**Table of volume per atom and band gap for crystals that contain sodium**

Calculations with optB88-vdW in CP2K 2026.2 gave volume per atom and band gap for 11 crystals that contain sodium, as tabulated below.

| crystal | volume per atom (Å³) | band gap (eV) |
|---|---|---|
| NaGaTe2 (R3m) | 33.1 | 0.243 |
| CsNaYTlCl6 (F-43m) | 30.0 | 4.225 |
| Cs2NaInCl6 (Fm-3m) | 29.5 | 2.865 |
| NaAuTe (P6_3/mmc) | 27.6 | 0.000 |
| NaS (P6_3/mmc) | 22.3 | 1.103 |
| NaLiBrCl (R3m) | 21.5 | 4.489 |
| Na3PS4 (I-43m) | 21.2 | 2.077 |
| K2NaRhF6 (Fm-3m) | 14.6 | 2.006 |
| NaF (rock salt) | 12.5 | 6.360 |
| NaHF2 (R-3m) | 12.1 | 6.838 |
| NaLiMg2F6 (Amm2) | 10.8 | 6.834 |

At the top of the volume per atom range is NaGaTe2 with 33.1 Å³. At the bottom is NaLiMg2F6 with 10.8 Å³. Band gap and volume per atom tend to move in opposite directions: where band gap is larger, volume per atom is usually smaller. Compare CsNaYTlCl6 and NaS: CsNaYTlCl6 has the larger band gap (4.225 eV, 1.103 eV), yet its volume per atom of 30.0 Å³ is larger than that of NaS, 22.3 Å³. The 4 entries that contain fluorine have an average volume per atom of 12.5 Å³, compared with 26.5 Å³ for all other entries.